Using PET-OMat-S in UPET 0.3.1, we computed the elastic constant C12, density and mean nearest-neighbour distance of 7 crystals of four elements. The table summarizes what came out.

| crystal | structure | C12 (GPa) | density (g/cm³) | mean nearest-neighbour distance (Å) |
|---|---|---|---|---|
| Al2Ga3P4N | R3m | 55 | 3.5 | 2.2430 |
| Mg2CdSn2S5 | I4/mmm | 49 | 4.3 | 2.6487 |
| NaMgCuTe2 | P-4m2 | 18 | 4.3 | 2.8432 |
| Ti2FeRuO6 | R3 | 120 | 5.5 | 1.9518 |
| ZrHfAl3C4 | P-6m2 | 116 | 6.1 | 2.1081 |
| MnFeAgGe | F-43m | 85 | 8.3 | 2.6596 |
| AlRhRuMo | P4mm | 116 | 9.6 | 2.6063 |

The highest elastic constant C12 in the table belongs to Ti2FeRuO6, and the lowest elastic constant C12 belongs to NaMgCuTe2. The table shows an inverse tendency between elastic constant C12 and mean nearest-neighbour distance. A higher elastic constant C12 mostly comes with a smaller mean nearest-neighbour distance. When MnFeAgGe and Al2Ga3P4N are compared, the tendency is reversed: MnFeAgGe has the higher elastic constant C12, 85 GPa against 55 GPa, yet its mean nearest-neighbour distance is larger, 2.6596 Å against 2.2430 Å. The calculations cover structures regardless of whether they can be made. Some of these crystals exist only on paper.